Using MACE with MACE-MPA-0, I calculated the formation energy and lattice parameter a of 11 crystals with the spinel structure that contain selenium, as listed below.

| crystal | formation energy (eV/atom) | a (Å) |
|---|---|---|
| Mn2ZnSe4 | -0.53 | 10.685 |
| CaFe2Se4 | -0.50 | 10.757 |
| CaNi2Se4 | -0.48 | 10.824 |
| Cr2CdSe4 | -0.57 | 10.906 |
| Al2CdSe4 | -0.78 | 10.937 |
| Zr2CuSe4 | -1.10 | 10.967 |
| Zr2AuSe4 | -1.04 | 11.254 |
| In2CdSe4 | -0.55 | 11.561 |
| Y2ZnSe4 | -1.52 | 11.572 |
| Y2MnSe4 | -1.49 | 11.659 |
| Y2CdSe4 | -1.54 | 11.870 |

Of all the crystals in the table, CaNi2Se4 came out with the highest formation energy, -0.48 eV/atom, while Y2CdSe4 came out with the lowest formation energy, -1.54 eV/atom. Crystals with a higher formation energy mostly had a smaller lattice parameter a. One exception was CaNi2Se4: its formation energy was higher than that of Mn2ZnSe4 (-0.48 eV/atom against -0.53 eV/atom), yet its lattice parameter a was larger (10.824 Å against 10.685 Å). In2CdSe4 and Al2CdSe4 broke the trend as well: In2CdSe4 had the higher formation energy (-0.55 eV/atom against -0.78 eV/atom), yet its lattice parameter a was larger than that of Al2CdSe4 (11.561 Å against 10.937 Å). Taking only the 3 crystals that contain yttrium, I got a mean formation energy of -1.52 eV/atom. The others gave a mean of -0.69 eV/atom.